For 16 crystals of space group I-42m that contain oxygen, minimum optical phonon frequency and volume per atom were calculated with MACE-MPA-0 in MACE 0.3.16, and the table gives the results. The mean atomic mass column follows directly from each formula.

| crystal | mean atomic mass (u) | min. optical phonon at Γ (cm⁻¹) | volume per atom (Å³) |
|---|---|---|---|
| KScHf2O6 | 53.70 | -220 | 12.9 |
| ScTi2AgO6 | 34.46 | -234 | 11.1 |
| YTlSn2O6 | 62.67 | -167 | 13.7 |
| ScAl2BiO6 | 40.39 | -236 | 10.4 |
| SrEuTi2O6 | 43.13 | -42 | 12.2 |
| LaYGa2O6 | 46.33 | -179 | 11.7 |
| BaSn2PbO6 | 67.79 | -82 | 14.3 |
| NaLaGe2O6 | 40.32 | -82 | 11.1 |
| CaHf2PbO6 | 70.03 | -121 | 13.7 |
| SrMgTi2O6 | 30.37 | -184 | 11.4 |
| CaZr2PbO6 | 52.57 | -132 | 14.1 |
| ScTi2CuO6 | 30.02 | -256 | 10.8 |
| BaSrHf2O6 | 67.79 | -41 | 14.4 |
| VAu3O4 | 88.23 | -120 | 16.1 |
| ScTi2AuO6 | 43.37 | -228 | 11.1 |
| CsLaSn2O6 | 60.52 | -110 | 14.4 |

Of all entries, BaSrHf2O6 has the highest minimum optical phonon frequency (-41 cm⁻¹) and ScTi2CuO6 the lowest (-256 cm⁻¹). Where the volume per atom is larger, the minimum optical phonon frequency is mostly higher too. An exception is YTlSn2O6. Its volume per atom, 13.7 Å³, is larger than that of NaLaGe2O6, 11.1 Å³, but its minimum optical phonon frequency, -167 cm⁻¹, is lower than the -82 cm⁻¹ of NaLaGe2O6. Mean minimum optical phonon frequency: -235 cm⁻¹ for the 5 crystals that contain scandium, -115 cm⁻¹ for the others. A negative frequency in the table stands for an imaginary mode, which means the structure is unstable as given.